# Band gap on the k-point mesh and net spin moment per atom of crystals of space group P321

We calculated the band gap on the k-point mesh and net spin moment per atom of 11 crystals of space group P321 with r2SCAN, using VASP. The table collects the results. All structures were first relaxed with PBE+U. The calculations here then started from them. Zero stands for any gap under 0.1 eV.

| crystal | gap on the k-point mesh (eV) | net moment per atom (μB) |
|---|---|---|
| KCaCrF6 | 3.22 | 0.33 |
| NaCdFeF6 | 2.64 | 0.56 |
| CrTlS2O8 | 2.42 | 0.00 |
| GaCoAgF6 | 1.97 | 0.33 |
| AlCoAgF6 | 1.93 | 0.33 |
| Mn3Al2Ge4O14 | 1.89 | 0.22 |
| RbFeSe2O8 | 1.75 | 0.42 |
| LiFeCoF6 | 0.71 | 0.22 |
| LiVCoF6 | 0.00 | 0.11 |
| Cr2Ag6GeF18 | 0.00 | 0.15 |
| La3ZrMn5O14 | 0.00 | 0.87 |

Knowing the net spin moment per atom of a crystal in this table tells us little about its band gap on the k-point mesh. The 3 crystals that contain chromium have a mean net spin moment per atom of 0.16 μB. The others average 0.38 μB. The net spin moment per atom ranges from 0.00 μB for CrTlS2O8 up to 0.87 μB for La3ZrMn5O14.